Results for crystals of space group P4mm that contain oxygen: band gaps

We look at 10 crystals of space group P4mm that contain oxygen in this table. The band gaps were calculated with revTPSS, using VASP. We did not relax the structures with the same method. That step was done with PBE. The mean atomic mass is listed for comparison. It is worked out from the formula alone.

\begin{tabular}{lrr}
\hline
crystal & band gap (eV) & mean atomic mass (u) \\
\hline
NaRu2BiO6 & 0.0 & 53.01 \\
BaTi2PbO6 & 1.7 & 53.63 \\
BaCaTi2O6 & 1.7 & 36.91 \\
HfTiPb2O6 & 1.8 & 73.68 \\
SrTi2PbO6 & 1.9 & 48.65 \\
BaSrTi2O6 & 1.9 & 41.67 \\
SrTiO3 & 1.9 & 36.70 \\
PbTiO3 & 2.0 & 60.61 \\
ZrTiPb2O6 & 2.4 & 64.95 \\
NaZr2BiO6 & 2.8 & 51.04 \\
\hline
\end{tabular}

Of all crystals here, NaZr2BiO6 has the largest band gap: 2.8 eV. NaRu2BiO6 has the smallest band gap: 0.0 eV. In this table, the mean atomic mass and the band gap show no clear relation. The mean atomic mass of NaRu2BiO6 is 53.01 u, that of BaTi2PbO6 is 53.63 u. These are close. Yet the band gap is 0.0 eV for NaRu2BiO6 and 1.7 eV for BaTi2PbO6.